**Density of states near the Fermi level and work function computed for films with (010) faces**

For 12 films with (010) faces, density of states near the Fermi level and work function were calculated with r2SCAN using the unnamed plane-wave code. The results are given below. Prior to these calculations, all structures were relaxed with PBEsol.

| crystal | crystal structure | film | DOS within 0.2 eV of the Fermi level (states/eV per atom) | work function (eV) |
|---|---|---|---|---|
| Zr4CN3(010) | C2/m | 6.4 Å | 0.60 | 3.6 |
| HfPtSi2(010) | Pmn2_1 | 5.7 Å | 0.45 | 4.5 |
| CuAg2Sn(010) | Pm | 20.6 Å | 0.27 | 4.5 |
| Ta2WMoN4(010) | Cm | 7.6 Å | 0.39 | 3.8 |
| RuWO4(010) | Cmmm | 6.8 Å | 0.43 | 5.5 |
| CoCuSi2(010) | Pmc2_1 | 5.6 Å | 0.60 | 4.1 |
| CoTe2(010) | Pnnm | 9.3 Å | 0.55 | 4.9 |
| WMo4C5(010) | Amm2 | 7.2 Å | 0.41 | 4.3 |
| Fe2Ni(010) | Immm | 6.8 Å | 0.79 | 4.4 |
| NiAs(010) | Cmc2_1 | 5.4 Å | 0.44 | 4.8 |
| TaWMo3(010) | Cm | 6.7 Å | 0.88 | 4.8 |
| TaNbAl6(010) | C2/m | 7.7 Å | 0.52 | 4.4 |

Density of states near the Fermi level and work function do not follow each other in any evident way here. Of all entries, RuWO4(010) has the largest work function, 5.5 eV, and Zr4CN3(010) the smallest, 3.6 eV.